Computed maximum atomic spin moment and substitution energy for point defects in crystals that contain cobalt

Collected here are the maximum atomic spin moment and substitution energy of 18 point defects in crystals that contain cobalt. None of the values is taken from experiment, since each was obtained in a PBE calculation with VASP.

```
crystal      crystal structure                      defect  max. spin moment of an atom (μB)  substitution energy (eV)
FeCo                 CsCl type  Zn-doped, cell of 32 atoms                              2.76                     0.497
InCoO3                P6_3/mmc  Zn-doped, cell of 30 atoms                              1.44                    -0.813
Co3RuSi3Ge                  R3  Pd-doped, cell of 32 atoms                              0.27                     0.374
AlCo2Si2                 P-3m1  Fe-doped, cell of 30 atoms                              2.64                     1.162
CoNiO2                    R-3m   H-doped, cell of 28 atoms                              2.34                     2.174
FeCo2Ge                Heusler  Au-doped, cell of 32 atoms                              2.88                     1.966
Fe4Co3Ni                 Im-3m  Zn-doped, cell of 32 atoms                              2.75                     0.225
Al2CoMo                 P4/mmm  Rh-doped, cell of 32 atoms                              0.47                    -1.298
Co3Sn2S2                  R-3m  Bi-doped, cell of 28 atoms                              0.48                     0.810
TiAl2CoPt2                Amm2  Ta-doped, cell of 36 atoms                              0.38                     0.948
Fe7Co                    Im-3m  Mn-doped, cell of 32 atoms                              2.42                     0.521
VCo2Sn                 Heusler  Al-doped, cell of 32 atoms                              1.30                    -1.403
Ti2CoNiO6                   R3  Fe-doped, cell of 40 atoms                              3.73                    -0.548
AlGaFeCo                  P4mm  Zn-doped, cell of 32 atoms                              1.02                     0.580
MnFe6Co                 P4/mmm  Ir-doped, cell of 32 atoms                              2.37                     0.101
CoNi3O4                   Cmmm  Fe-doped, cell of 32 atoms                              3.83                    -0.810
TaNbCo4                  F-43m  Mn-doped, cell of 24 atoms                              1.71                    -0.113
Co3Cu3Se2S4               P3m1  Zn-doped, cell of 36 atoms                              0.94                    -0.229
```

The calculated substitution energy reaches its largest value for H-doped CoNiO2, namely 2.174 eV, and its smallest for Al-doped VCo2Sn, namely -1.403 eV. In the present set, the substitution energy varies without any clear dependence on the maximum atomic spin moment. A close match in maximum atomic spin moment between H-doped CoNiO2 and Ir-doped MnFe6Co, 2.34 μB compared with 2.37 μB, does not carry over to the substitution energy, which is 2.174 eV for the former and 0.101 eV for the latter. Each defect is taken as neutral, and its energy is counted for atoms exchanged with the pure elements.